The data set covers 9 crystals of space group P-43m. Their volume per atom and band gap are computed values, from PBEsol calculations run in SIESTA 5.4.2.

| crystal | volume per atom (Å³) | band gap (eV) |
|---|---|---|
| VCu3S4 | 19.05 | 1.058 |
| Ga4P3N | 17.95 | 0.000 |
| Na3Ag5Se4 | 21.84 | 0.000 |
| Ga4SbP3 | 22.52 | 0.386 |
| In4AsN3 | 18.61 | 0.000 |
| MnInF4 | 18.23 | 0.000 |
| Al4AsN3 | 13.14 | 0.000 |
| In7Au4Sn | 23.72 | 0.000 |
| In4As3N | 25.02 | 0.000 |

At 25.02 Å³, the volume per atom of In4As3N is the largest in the table, whereas that of Al4AsN3, at 13.14 Å³, is the smallest. Across these entries, band gap does not follow volume per atom in any obvious way.